Calculations with PBE in CP2K 2026.2 provided the formation energy and minimum direct gap of 15 crystals that contain oxygen, which are presented in the following table. The column for mean atomic mass is derived from the chemical formulae rather than from the calculations.

```
crystal            structure  mean atomic mass (u)  formation energy (eV/atom)  minimum direct gap (eV)
LiZr2AlO6               Pmm2                    31                      -2.805                    2.467
YAlO3       cubic perovskite                    33                      -3.205                    3.451
SrAl2SnO6               Imm2                    36                      -2.443                    1.363
Y2AlGaO6                 R-3                    37                      -2.943                    4.654
Y3AlO6                    R3                    39                      -3.338                    4.712
HfSi2SnO8                 P3                    40                      -2.437                    3.401
LuYAl2O6                  R3                    41                      -3.252                    5.289
LaTaSi2O8              I-4m2                    42                      -2.769                    3.074
MgZn3Cd2O6              C222                    45                      -1.440                    0.495
NbInO4                  P2/c                    45                      -2.196                    3.267
KLaZr2O6              P4/mmm                    46                      -3.180                    3.202
LuVO4               I4_1/amd                    48                      -2.989                    2.865
BaSrTiSnO6              Pmmm                    49                      -2.574                    2.527
Zn2In2O5            P6_3/mmc                    49                      -1.386                    0.660
AlBiO4                P6_3mc                    50                      -1.266                    0.489
```

The data suggest an inverse tendency: where the formation energy is higher, the minimum direct gap is usually smaller. One departure from the trend concerns NbInO4 and LiZr2AlO6. With -2.196 eV/atom against -2.805 eV/atom, NbInO4 has the higher formation energy, but its minimum direct gap (3.267 eV) is larger than that of LiZr2AlO6 (2.467 eV). The tendency is also not borne out by HfSi2SnO8 and LuVO4. In this case the crystal with the higher formation energy, HfSi2SnO8 at -2.437 eV/atom versus -2.989 eV/atom, has the larger minimum direct gap, 3.401 eV against 2.865 eV. A comparison of SrAl2SnO6 and HfSi2SnO8 shows that a nearly equal formation energy (-2.443 eV/atom, -2.437 eV/atom) can go with a clearly different minimum direct gap (1.363 eV, 3.401 eV). Taking separately the 4 crystals that contain yttrium, one finds a mean formation energy of -3.184 eV/atom for them and of -2.317 eV/atom for the rest. AlBiO4 shows the highest formation energy in the set, -1.266 eV/atom, while the lowest formation energy, -3.338 eV/atom, is found for Y3AlO6.